Calculated densities of states near the Fermi level of crystals that contain tantalum

The table lists the densities of states near the Fermi level of 13 crystals that contain tantalum. The values were calculated with r2SCAN in VASP 6.6.1. Before the calculations, all structures were relaxed with PBEsol. Unlike the other values, the mean atomic mass follows directly from the formula.

<table>
<tr><th>crystal</th><th>DOS within 0.2 eV of the Fermi level (states/eV per atom)</th><th>mean atomic mass (u)</th></tr>
<tr><td>TaNb4N5 (C2/m)</td><td>0.382</td><td>62.26</td></tr>
<tr><td>BaSrTa2O6 (Fm-3m)</td><td>0.221</td><td>68.28</td></tr>
<tr><td>Ta2NbSiC2 (I4mm)</td><td>0.227</td><td>84.49</td></tr>
<tr><td>Ta2NbPO2 (Pm)</td><td>0.341</td><td>86.30</td></tr>
<tr><td>TaSeO (Pmn2_1)</td><td>0.499</td><td>91.97</td></tr>
<tr><td>TaNbSiGe (Pmm2)</td><td>0.339</td><td>93.64</td></tr>
<tr><td>Ta2WMoP4 (P3m1)</td><td>0.391</td><td>95.70</td></tr>
<tr><td>TaAl2Pt (Pmc2_1)</td><td>0.457</td><td>107.50</td></tr>
<tr><td>TaTeO (Pmn2_1)</td><td>0.590</td><td>108.18</td></tr>
<tr><td>ScTaV2Re2 (Imm2)</td><td>0.404</td><td>116.70</td></tr>
<tr><td>Ta5Nb (Pmm2)</td><td>0.936</td><td>166.28</td></tr>
<tr><td>Ta3W4 (C2/m)</td><td>0.549</td><td>182.60</td></tr>
<tr><td>Ta3W4 (I4mm)</td><td>0.706</td><td>182.60</td></tr>
</table>

- The lowest density of states near the Fermi level is found for BaSrTa2O6, with 0.221 states/eV per atom. The highest is found for Ta5Nb, with 0.936 states/eV per atom.
- The mean atomic mass and the density of states near the Fermi level tend to rise together. A higher mean atomic mass usually goes with a higher density of states near the Fermi level.
- Ta2NbSiC2 and TaNb4N5 are an exception. Ta2NbSiC2 has the higher mean atomic mass (84.49 u against 62.26 u). Yet its density of states near the Fermi level is lower, at 0.227 states/eV per atom against 0.382 states/eV per atom.

Some of these crystals exist only on paper. Calculations of this kind do not show which of them can be made.